Using CP2K 2026.2 with PBE, we computed the Fermi velocity and density of states near the Fermi level for a set of 11 crystals that contain vanadium, listed in the table that follows. All calculations start from structures relaxed earlier with PBEsol.

| crystal | mean Fermi velocity (×10⁵ m/s) | DOS within 0.2 eV of the Fermi level (states/eV per atom) |
|---|---|---|
| VP (NiAs type) | 2.39 | 0.6 |
| V2Ni (antifluorite) | 2.41 | 1.8 |
| TaVC (P3m1) | 2.61 | 0.4 |
| VWC2 (Pmm2) | 3.02 | 0.7 |
| TaVRh2 (P4/mmm) | 3.97 | 0.9 |
| TaVIr2 (P4/mmm) | 4.34 | 0.9 |
| TiVC2 (P4/mmm) | 4.43 | 0.4 |
| TaVH (Cm) | 4.46 | 0.6 |
| NbVN2 (P4/mmm) | 4.83 | 0.7 |
| NbVC2 (P4/mmm) | 5.13 | 0.5 |
| Nb2VRe (P2/m) | 5.23 | 0.7 |

Sorting by Fermi velocity leaves the density of states near the Fermi level without a clear pattern. Close in Fermi velocity (2.39 ×10⁵ m/s and 2.41 ×10⁵ m/s), VP and V2Ni still end up well apart in density of states near the Fermi level (0.6 states/eV per atom and 1.8 states/eV per atom). The 3 crystals that contain niobium have a mean Fermi velocity of 5.06 ×10⁵ m/s, compared with 3.45 ×10⁵ m/s for the rest.